Below are 16 point defects in crystals that contain germanium with their gap between filled and empty levels and maximum atomic spin moment. All values were calculated in CP2K at the PBEsol level. All crystal structures had first been relaxed with r2SCAN.

\begin{tabular}{lrrrr}
\hline
crystal & crystal structure & defect & gap between filled and empty levels (eV) & max. spin moment of an atom (μB) \\
\hline
SiGe3O8 & C2 & Ge vacancy (site 2 of 2), cell of 23 atoms & 1.3 & 0.976 \\
CaGe2O5 & Pbam & B-doped, cell of 32 atoms & 0.7 & 0.481 \\
ScGaSiGeO7 & P1 & B-doped, cell of 44 atoms & 0.4 & 0.558 \\
Al2SiGeO7 & Cm & Fe-doped, cell of 44 atoms & 0.3 & 3.125 \\
Mg2GeO4 & spinel & Bi-doped, cell of 56 atoms & 0.2 & 0.248 \\
HfSi2Ge2SnN8 & P1 & Si vacancy (site 2 of 2), cell of 27 atoms & 0.2 & 0.806 \\
Ba2ZnGe2O7 & P-42\_1m & Ba vacancy, cell of 23 atoms & 0.0 & 0.265 \\
ZnCdSiGeO6 & R3 & Cu-doped, cell of 40 atoms & 0.0 & 0.654 \\
SiGeSn2O8 & Immm & P-doped, cell of 24 atoms & 0.0 & 0.872 \\
Ge3N4 & P31c & Nb-doped, cell of 28 atoms & 0.0 & 0.829 \\
TiGeO4 & P-42\_1m & Ge vacancy, cell of 23 atoms & 0.0 & 0.936 \\
GeO2 & rutile & Co-doped, cell of 24 atoms & 0.0 & 0.721 \\
Si2GeSnO8 & Pm & Si vacancy (site 2 of 2), cell of 47 atoms & 0.0 & 0.689 \\
Ge3SnO8 & Cmmm & P-doped, cell of 24 atoms & 0.0 & 0.398 \\
Sr3GeO5 & P-43m & Al-doped, cell of 36 atoms & 0.0 & 0.246 \\
K3AuGe4 & Pmmn & Au-on-Ge antisite (site 2 of 2), cell of 32 atoms & 0.0 & 0.216 \\
\hline
\end{tabular}

Range of maximum atomic spin moment: from 0.216 μB for the Au-on-Ge antisite in K3AuGe4 up to 3.125 μB for Fe-doped Al2SiGeO7. In this table the maximum atomic spin moment and the gap between filled and empty levels show no clear relation. The 7 crystals that contain silicon have a mean maximum atomic spin moment of 1.097 μB, the others one of 0.482 μB.